**Ionisation energy, minimum direct gap and electron affinity of films that contain lithium**

Values of ionisation energy, minimum direct gap and electron affinity for 9 films that contain lithium. They were calculated in VASP 6.6.1 with PBE. Before these calculations, all structures had been relaxed with PBEsol.

| crystal | crystal structure | film | ionisation energy (eV) | minimum direct gap (eV) | electron affinity (eV) |
|---|---|---|---|---|---|
| LiAlF4(110) | – | 9 Å, F at the surface | 9.640 | 6.75 | 3.0 |
| Li3Al3H2F10(110) | – | 9 Å, H at the surface | 7.595 | 5.96 | 1.9 |
| Li2ScInO4(100) | I-4m2 | 6.4 Å | 5.248 | 2.94 | 2.6 |
| LiNbO3(11-20) | R3c | 7.7 Å | 7.148 | 2.86 | 4.3 |
| LiGaO2(11-20) | R-3m | 5.8 Å | 6.007 | 2.56 | 3.4 |
| LiAg2Br3(100) | Cmmm | 8.4 Å | 5.003 | 1.87 | 4.0 |
| NaLiS2(010) | C2/m | 9.2 Å | 4.878 | 1.60 | 3.5 |
| Li2NbBiO6(11-20) | R-3 | 5.2 Å | 6.698 | 1.28 | 5.5 |
| LiNbO2(11-20) | P6_3/mmc | 7.2 Å | 3.003 | 0.35 | 2.7 |

The largest minimum direct gap is that of LiAlF4(110), at 6.75 eV. The smallest minimum direct gap is that of LiNbO2(11-20), at 0.35 eV. The minimum direct gap follows the ionisation energy in most cases. A higher ionisation energy tends to mean a larger minimum direct gap. Compare Li2NbBiO6(11-20) with Li2ScInO4(100). Li2NbBiO6(11-20) has the higher ionisation energy (6.698 eV against 5.248 eV), but its minimum direct gap is smaller (1.28 eV against 2.94 eV).